# Crystals that contain strontium: Poisson's ratio, longitudinal speed of sound and volume per atom

For 12 crystals that contain strontium, the Poisson's ratio, longitudinal speed of sound and volume per atom were calculated with HSE06, using the unnamed plane-wave code, and are listed in the table. The calculations do not settle whether these crystals can all be made, and some are purely hypothetical.

```
crystal      structure  Poisson's ratio  longitudinal speed of sound (km/s)  volume per atom (Å³)
Sr2ZrPdO6        Fm-3m             0.26                                7.17                  12.9
BaSrZrPdO6       F-43m             0.26                                6.89                  13.2
Sr4CaO5           I4/m             0.23                                6.13                  16.5
SrMnTeO6          P312             0.29                                6.03                  13.4
SrO          NiAs type             0.27                                5.48                  16.9
BaSrAgSbO6         I-4             0.37                                4.99                  13.9
BaSrO2           P-3m1             0.30                                4.76                  18.6
SrNiF6            R-3m             0.33                                4.40                  12.4
Sr2NiCuSb2       P-6m2             0.28                                4.01                  25.9
BaSrCa2Sb2O       Imm2             0.23                                3.97                  29.9
SrTaNiAs2        I-4m2             0.34                                3.86                  20.7
BaSrLi2Bi2       P-3m1             0.18                                3.27                  31.3
```

Of all entries, SrNiF6 shows the smallest volume per atom, 12.4 Å³, while BaSrLi2Bi2 shows the largest, 31.3 Å³. In most cases, a crystal whose longitudinal speed of sound is higher has a smaller volume per atom. For Sr4CaO5 and SrNiF6, the relation is reversed. The longitudinal speed of sound of Sr4CaO5 is higher (6.13 km/s against 4.40 km/s), but its volume per atom is larger (16.5 Å³ against 12.4 Å³). On average, the volume per atom is 23.2 Å³ for the 3 crystals that contain antimony, and 17.3 Å³ for the rest.